### Calculated lattice parameter a and formation energy for a set of crystals with the Heusler structure

The table below lists the lattice parameter a and formation energy of 6 crystals with the Heusler structure, calculated with PBE in SIESTA 5.4.2.

```
crystal,a (Å),formation energy (eV/atom)
LiAl2Co,5.877,-0.357
LiAl2Ir,6.053,-0.730
LiAl2Rh,6.058,-0.701
MgZn2Cu,6.162,-0.053
Al2CuAg,6.250,-0.008
NbWMo2,6.402,-0.108
```

At the two ends of the formation energy range stand Al2CuAg, at the top with −0.008 eV/atom, and LiAl2Ir, at the bottom with −0.730 eV/atom. Crystals with a larger lattice parameter a tend to have a higher formation energy as well, though not without exceptions. The rule does not hold for every pair. Although LiAl2Ir has the larger lattice parameter a (6.053 Å, compared with 5.877 Å for LiAl2Co), its formation energy of −0.730 eV/atom is lower than the −0.357 eV/atom of LiAl2Co. Among the crystals that contain lithium, 3 in number, the mean formation energy is −0.596 eV/atom, against −0.056 eV/atom among the others. The formation energy drops steadily as we move down the group in LiAl2Co −0.357 eV/atom, LiAl2Rh −0.701 eV/atom, LiAl2Ir −0.730 eV/atom.